## Record of change in volume per atom, distance to the site's neighbours and maximum gap near the Fermi level for germanium-doped crystals that contain sulfur

Below: change in volume per atom, distance to the site's neighbours and maximum gap near the Fermi level for 14 germanium-doped crystals that contain sulfur, as calculated with HSE06 in the unnamed code.

```
crystal	crystal structure	defect	change in volume (%)	mean distance to neighbours (Å)	max. gap near the Fermi level (eV)
In2S3	R-3c	Ge-doped, cell of 30 atoms	4.07	2.7424	0.2
Cu2ZnSnS4	I-4	Ge-doped, cell of 32 atoms	2.23	2.5811	0.9
ZnS	P6_3mc	Ge-doped, cell of 36 atoms	1.96	2.5806	2.1
BeS	zinc blende	Ge-doped, cell of 54 atoms	1.00	2.2732	1.3
SrCu2SiS4	I-42m	Ge-doped, cell of 32 atoms	0.88	2.2067	2.4
CdCu2SiS4	Pmn2_1	Ge-doped, cell of 32 atoms	0.87	2.2299	2.2
ZnAg2SiS4	Pc	Ge-doped, cell of 32 atoms	0.84	2.2239	2.8
ZnCu2SiS4	Pmn2_1	Ge-doped, cell of 32 atoms	0.84	2.2315	2.4
CdAg2SiS4	Pmn2_1	Ge-doped, cell of 32 atoms	0.82	2.2246	2.1
SiS2	I-42d	Ge-doped, cell of 48 atoms	0.57	2.2255	4.1
CuSbS2	Pnma	Ge-doped, cell of 32 atoms	0.38	2.5757	0.4
In2Ag2Se3S	C2	Ge-doped, cell of 32 atoms	-0.46	2.4924	0.7
SnS2	Fd-3m	Ge-doped, cell of 48 atoms	-1.09	2.4302	2.0
ZnAg2SnS4	I-42m	Ge-doped, cell of 32 atoms	-1.61	2.2482	1.5
```

The largest distance to the site's neighbours in the table was found for Ge-doped In2S3, at 2.7424 Å. The smallest distance to the site's neighbours was that of Ge-doped SrCu2SiS4, at 2.2067 Å. In most cases, a crystal with a larger maximum gap near the Fermi level showed a smaller distance to the site's neighbours. One case ran the other way: Ge-doped ZnS, with the larger maximum gap near the Fermi level (2.1 eV against 1.3 eV for Ge-doped BeS), had a distance to the site's neighbours of 2.5806 Å, larger than the 2.2732 Å of Ge-doped BeS. Ge-doped ZnCu2SiS4 and Ge-doped CdAg2SiS4 also went against the trend. Ge-doped ZnCu2SiS4 had the larger maximum gap near the Fermi level of the two (2.4 eV against 2.1 eV), but its distance to the site's neighbours was larger, at 2.2315 Å against 2.2246 Å for Ge-doped CdAg2SiS4. For the 6 crystals that contain silicon, the mean distance to the site's neighbours came to 2.2237 Å. For the remaining crystals it came to 2.4905 Å.